Each row gives distance to the site's neighbours and change in volume per atom for one of 10 point defects in crystals that contain tantalum. The numbers were calculated with SevenNet-0, using SevenNet.

```
crystal    crystal structure                      defect  mean distance to neighbours (Å)  change in volume (%)
TaNbC                   P2/m  Hf-doped, cell of 24 atoms                            2.247                   0.8
TaNbVN3                 P3m1  Na-doped, cell of 24 atoms                            2.277                  -0.4
TaNbO5                Pmc2_1   F-doped, cell of 28 atoms                            2.297                   1.6
HfTaN2                 P-6m2   O-doped, cell of 36 atoms                            2.304                   0.2
TaNb3C2N2                 Pm                     12.5% B                            2.323                   1.2
HfTaMoSi6                 P2   W-doped, cell of 36 atoms                            2.681                  -0.5
Ta6NbC7                 R-3m                    14.3% Si                            2.737                   6.8
TiTaNbAl9               Fmm2                     3.7% In                            2.899                   1.0
TaV2             cubic Laves  Ti-doped, cell of 24 atoms                            2.981                  -0.2
Ta2Si                 I4/mcm  Sc-doped, cell of 24 atoms                            3.075                   0.9
```

The largest change in volume per atom in the table belongs to Ta6NbC7 with 14.3% Si, at 6.8 %. The smallest belongs to W-doped HfTaMoSi6, at -0.5 %. Sorting by change in volume per atom does not bring any clear order into the distance to the site's neighbours. The 3 crystals that contain carbon have a mean change in volume per atom of 2.9 %. The others average 0.4 %.